UPET 0.3.1 calculations with PET-OMat-S give the maximum shift of a host atom and defect formation energy of the 15 tungsten vacancies listed here.

```
crystal    crystal structure                                               defect  max. shift of a host atom (Å)  defect formation energy (eV)
W2Si3Ge                 Amm2  W vacancy (next to 2 Ge and 8 Si), cell of 35 atoms                          0.133                          3.04
Pt2W                    Immm                          W vacancy, cell of 26 atoms                          0.052                          1.21
AlWBi                   I4mm                          W vacancy, cell of 26 atoms                          0.163                         −0.33
Tl2WCl6                Fm-3m                          W vacancy, cell of 35 atoms                          0.778                          1.22
WMo3N4                 P-3m1                          W vacancy, cell of 31 atoms                          0.114                         −0.67
W2MoS6                     –     W vacancy (site 2 of 2), sheet, cell of 26 atoms                          0.052                          6.07
TaWS4                      –                   W vacancy, sheet, cell of 35 atoms                          0.188                          5.36
W3Mo5                   Pmmm   W vacancy (next to 6 Mo and 2 W), cell of 31 atoms                          0.032                          3.13
NbW2CN2                P-6m2                          W vacancy, cell of 23 atoms                          0.091                          2.63
HfW2             cubic Laves                          W vacancy, cell of 23 atoms                          0.038                          3.42
TaCoW2                 F-43m   W vacancy (next to 4 Co and 4 W), cell of 31 atoms                          0.059                          2.39
TiW2                    Cmmm            W vacancy (site 3 of 3), cell of 35 atoms                          0.096                          3.06
WMoSi3Ge                Amm2                          W vacancy, cell of 35 atoms                          0.126                          3.15
VW4Si7Ge3                 Cm            W vacancy (site 3 of 4), cell of 29 atoms                          0.161                          3.26
HfNbW2C3                 R3m            W vacancy (6-fold site), cell of 27 atoms                          0.084                          2.89
```

Maximum shift of a host atom and defect formation energy show no clear relation in this table. Despite similar maximum shifts of a host atom, 0.163 Å and 0.161 Å, the defect formation energy of the W vacancy in AlWBi (−0.33 eV) differs clearly from that of the W vacancy in VW4Si7Ge3 (3.26 eV). The defects are neutral, and their energies refer to atoms exchanged with the pure elements.